## A survey of crystals that contain scandium by calculated formation energy and bulk modulus

The table below collects the calculated formation energy and bulk modulus of 8 crystals that contain scandium, obtained with PET-OMAD-S in UPET 0.3.1. The mean atomic mass in the table is not a result of the calculations but follows from the formula.

| crystal | formation energy (eV/atom) | mean atomic mass (u) | bulk modulus (GPa) |
|---|---|---|---|
| Sc3Rh2Ru (P-3m1) | -0.875 | 73.6 | 141 |
| Sc2AlGaSe6 (R3) | -1.100 | 66.0 | 72 |
| LiScTeS (Pmm2) | -1.353 | 52.9 | 53 |
| ScInS2 (P6_3/mmc) | -1.359 | 56.0 | 53 |
| Sc3AlBN5 (Cm) | -1.433 | 24.3 | 181 |
| YSc3InN5 (Imm2) | -1.556 | 40.9 | 185 |
| Sc2AlN3 (Cmc2_1) | -1.725 | 26.5 | 164 |
| Sc5PN4 (C2/m) | -1.845 | 31.2 | 148 |

Between Sc5PN4 and Sc3Rh2Ru lies the full spread in formation energy, from -1.845 eV/atom to -0.875 eV/atom. As a rule, the formation energy tends to be higher where the mean atomic mass is higher. An exception appears with Sc5PN4 and Sc3AlBN5. Although Sc5PN4 has the higher mean atomic mass (31.2 u against 24.3 u), its formation energy of -1.845 eV/atom is lower than the -1.433 eV/atom of Sc3AlBN5. Averaged over the 4 crystals that contain nitrogen, the formation energy comes to -1.640 eV/atom, while the others average -1.172 eV/atom.